**Calculated maximum gap near the Fermi level and substitution energy of point defects in crystals that contain molybdenum**

For 14 point defects in crystals that contain molybdenum, the table shows maximum gap near the Fermi level and substitution energy. These are results of PBE+D3(BJ) calculations run in GPAW.

```json
[
  {"crystal": "WMo3S8", "crystal structure": "Pmm2", "defect": "Sb-doped, cell of 24 atoms", "max. gap near the Fermi level (eV)": 0.43, "substitution energy (eV)": 5.555},
  {"crystal": "WMoSeS3", "crystal structure": "P3m1", "defect": "Sb-doped, cell of 24 atoms", "max. gap near the Fermi level (eV)": 0.61, "substitution energy (eV)": 5.354},
  {"crystal": "WMoSe4", "crystal structure": "P-6m2", "defect": "Bi-doped, +2.4% biaxial strain in the (0001) plane, cell of 24 atoms", "max. gap near the Fermi level (eV)": 0.38, "substitution energy (eV)": 4.774},
  {"crystal": "MoSe2", "crystal structure": "P6_3/mmc", "defect": "In-doped, cell of 24 atoms", "max. gap near the Fermi level (eV)": 0.40, "substitution energy (eV)": 4.539},
  {"crystal": "Mo2TeSe3", "crystal structure": "P3m1", "defect": "Sb-doped, cell of 24 atoms", "max. gap near the Fermi level (eV)": 0.52, "substitution energy (eV)": 3.942},
  {"crystal": "W3MoSe4S4", "crystal structure": "Cm", "defect": "Sb-doped, cell of 24 atoms", "max. gap near the Fermi level (eV)": 0.70, "substitution energy (eV)": 2.115},
  {"crystal": "WMoSe2S2", "crystal structure": "Pm", "defect": "Sb-doped, cell of 24 atoms", "max. gap near the Fermi level (eV)": 0.62, "substitution energy (eV)": 1.907},
  {"crystal": "MoSeS", "crystal structure": "Cm", "defect": "I-doped, cell of 24 atoms", "max. gap near the Fermi level (eV)": 0.42, "substitution energy (eV)": 1.853},
  {"crystal": "Mo2Se3S", "crystal structure": "P3m1", "defect": "I-doped, cell of 36 atoms", "max. gap near the Fermi level (eV)": 0.45, "substitution energy (eV)": 1.680},
  {"crystal": "WMo3Te4Se4", "crystal structure": "P3m1", "defect": "Bi-doped, cell of 36 atoms", "max. gap near the Fermi level (eV)": 0.24, "substitution energy (eV)": 1.205},
  {"crystal": "MoS2", "crystal structure": "P6_3/mmc", "defect": "W-doped, cell of 24 atoms", "max. gap near the Fermi level (eV)": 0.76, "substitution energy (eV)": 0.143},
  {"crystal": "WMoS4", "crystal structure": "Pmma", "defect": "Nb-doped, cell of 24 atoms", "max. gap near the Fermi level (eV)": 0.57, "substitution energy (eV)": -0.511},
  {"crystal": "W2MoS6", "crystal structure": "Cm", "defect": "Nb-doped, cell of 36 atoms", "max. gap near the Fermi level (eV)": 0.79, "substitution energy (eV)": -0.674},
  {"crystal": "Mo4Se3S5", "crystal structure": "P3m1", "defect": "Ta-doped, cell of 36 atoms", "max. gap near the Fermi level (eV)": 0.27, "substitution energy (eV)": -0.707}
]
```

- The maximum gap near the Fermi level ranges from 0.24 eV for Bi-doped WMo3Te4Se4 to 0.79 eV for Nb-doped W2MoS6.
- There is no clear relation between the substitution energy and the maximum gap near the Fermi level in this table.
- Mean maximum gap near the Fermi level: 0.56 eV for the 10 crystals that contain sulfur, 0.39 eV for the rest.

Defect energies here are for neutral defects, with atoms exchanged with the pure elements.